## Lattice parameter c and volume per atom for crystals of space group Pnnm that contain tellurium

The following values are calculated, not measured: lattice parameter c and volume per atom for 6 crystals of space group Pnnm that contain tellurium, obtained with PET-OMat-S in UPET 0.3.1. Note that the mean atomic mass column comes from the chemical formula, not from the calculations.

```
crystal  c (Å)  mean atomic mass (u)  volume per atom (Å³)
IrTe2     4.15                149.14                  24.7
MoTe2     3.49                117.05                  24.3
CoTe2     3.93                104.71                  22.0
RuTe2     4.07                118.76                  23.4
P2TeO8    5.22                 28.87                  12.9
RhTe2     4.13                119.37                  24.4
```

MoTe2 shows the smallest lattice parameter c (3.49 Å), and P2TeO8 the largest (5.22 Å). Comparing the mean atomic mass with the lattice parameter c across the table, no consistent relation emerges. For CoTe2 3.93 Å, RhTe2 4.13 Å, IrTe2 4.15 Å, with one element exchanged down the periodic table, the lattice parameter c increases monotonically.